### Elastic constant C11, minimum optical phonon frequency, elastic constant C13 and maximum zone-centre phonon frequency without LO shift computed for crystals of four elements

The table lists elastic constant C11, minimum optical phonon frequency, elastic constant C13 and maximum zone-centre phonon frequency without LO shift for 7 crystals of four elements, calculated with r2SCAN in the unnamed code.

```
crystal	C11 (GPa)	min. optical phonon at Γ (cm⁻¹)	C13 (GPa)	max. phonon at Γ, no LO shift (cm⁻¹)
NbRuCN (R3m)	580	182	153.48	743.63
SrMnTeO6 (P312)	245	127	59.19	699.58
Lu2AlGaO6 (R3)	363	123	85.73	716.58
YSc3InN5 (I4mm)	384	103	115.89	659.91
Al2InCuO4 (P-6m2)	329	62	63.58	821.59
ScAlAg2O4 (P-3m1)	238	39	79.86	729.87
MgZnHgO3 (P3m1)	150	23	85.46	597.52
```

Crystals with a higher elastic constant C11 mostly have a higher minimum optical phonon frequency. The trend does not hold for YSc3InN5 and SrMnTeO6. YSc3InN5 has the higher elastic constant C11, 384 GPa against 245 GPa, but its minimum optical phonon frequency is lower, 103 cm⁻¹ against 127 cm⁻¹.